### Calculated refractive index at 589 nm and onset of strong absorption of crystals of three elements

What follows is a table of refractive index at 589 nm and onset of strong absorption for 13 crystals of three elements, computed with VASP at the r2SCAN (shifted to the evGW0@r2SCAN gap) level. No calculation is needed for the mean atomic mass, which is obtained from the composition given by the formula.

| crystal | structure | refractive index at 589 nm | mean atomic mass (u) | onset of absorption above 10 per μm (eV) |
|---|---|---|---|---|
| MgAs3P | Pc | 3.793 | 56 | 2.21 |
| W3MoO12 | I4mm | 2.827 | 52 | 2.40 |
| Si2PN3 | P2_1 | 2.628 | 22 | 3.87 |
| PbTiO3 | cubic perovskite | 2.605 | 61 | 4.38 |
| PbZrO3 | cubic perovskite | 2.568 | 69 | 3.76 |
| HfPbO3 | cubic perovskite | 2.500 | 87 | 3.90 |
| VTlF8 | Amm2 | 1.662 | 41 | 6.28 |
| NbTlF8 | Amm2 | 1.600 | 45 | 6.62 |
| TaTlF8 | Amm2 | 1.576 | 54 | 6.60 |
| CsCdF3 | cubic perovskite | 1.493 | 60 | 8.61 |
| RbCdF3 | cubic perovskite | 1.422 | 51 | 8.79 |
| KCdF3 | cubic perovskite | 1.384 | 42 | 8.92 |
| NaCdF3 | cubic perovskite | 1.333 | 38 | 8.57 |

Of all entries, MgAs3P has the highest refractive index at 589 nm, at 3.793, while NaCdF3 has the lowest refractive index at 589 nm, at 1.333. As a rule, though not without exceptions, the crystals whose refractive index at 589 nm is higher are those whose onset of strong absorption is lower. Set against NaCdF3, RbCdF3 breaks the pattern: with 1.422 its refractive index at 589 nm is higher than the 1.333 of NaCdF3, but with 8.79 eV its onset of strong absorption is higher than the 8.57 eV of NaCdF3. The refractive index at 589 nm decreases throughout the series VTlF8 1.662, NbTlF8 1.600, TaTlF8 1.576, in which only one element changes, going down its group. The mean refractive index at 589 nm is 1.496 among the 7 crystals that contain fluorine and 2.820 among the rest.